Computed mean nearest-neighbour distance and density for a set of crystals of space group Ama2

In the table, 20 crystals of space group Ama2 are listed together with their mean nearest-neighbour distance and density, obtained from r2SCAN calculations performed in VASP 6.6.1. Unlike the other columns, the mean atomic mass is obtained directly from the composition.

| crystal | mean nearest-neighbour distance (Å) | density (g/cm³) | mean atomic mass (u) |
|---|---|---|---|
| AlGaInBiSb4 | 2.757 | 5.5 | 113.44 |
| CdCu2SnTe4 | 2.647 | 6.0 | 108.58 |
| Ta2PtW | 2.619 | 18.4 | 185.20 |
| CuAgHgGeTe4 | 2.618 | 6.5 | 119.38 |
| Al2CuAgTe4 | 2.600 | 5.2 | 91.97 |
| W3Mo | 2.599 | 16.7 | 161.87 |
| Cu2HgSiTe4 | 2.597 | 6.4 | 108.27 |
| CdCu2SiTe4 | 2.597 | 5.7 | 97.25 |
| CdCu2GeTe4 | 2.595 | 5.9 | 102.82 |
| Zn2AlCuTe4 | 2.585 | 5.4 | 91.46 |
| Ga4TeSeS2 | 2.561 | 4.7 | 68.70 |
| AlWMo2 | 2.548 | 11.0 | 100.68 |
| CdAg2SnSe2S2 | 2.512 | 5.2 | 83.62 |
| CuAgHgSnSe4 | 2.497 | 6.3 | 100.83 |
| CdAg2SnS4 | 2.456 | 4.9 | 71.89 |
| ZrZnCu2Se4 | 2.425 | 5.8 | 74.95 |
| Zn2SiGeAs4 | 2.377 | 5.0 | 66.40 |
| ZnCu2PbS4 | 2.344 | 5.3 | 65.99 |
| ZnBeGeSnP4 | 2.294 | 4.1 | 48.70 |
| GaCuS2 | 2.258 | 4.4 | 49.35 |

Of the crystals listed, Ta2PtW has the highest density, 18.4 g/cm³, and ZnBeGeSnP4 has the lowest density, 4.1 g/cm³. A broad positive relation between density and mean atomic mass is observed: a higher density mostly goes with a higher mean atomic mass. A counterexample is AlWMo2, whose density (11.0 g/cm³) is higher than that of AlGaInBiSb4 (5.5 g/cm³) but whose mean atomic mass (100.68 u) is lower than the value for AlGaInBiSb4 (113.44 u). Heavier atoms are found in AlGaInBiSb4 than in AlWMo2, yet AlGaInBiSb4 has the lower density. The cause is the volume per atom, which is 34.162 Å³ for AlGaInBiSb4 and 15.238 Å³ for AlWMo2. In CdCu2SiTe4 5.7 g/cm³, CdCu2GeTe4 5.9 g/cm³, CdCu2SnTe4 6.0 g/cm³, where one element is exchanged for successive members of the same group, the density grows from each compound to the next. A mean density of 15.4 g/cm³ is obtained for the 3 crystals that contain tungsten, compared with 5.4 g/cm³ for the others.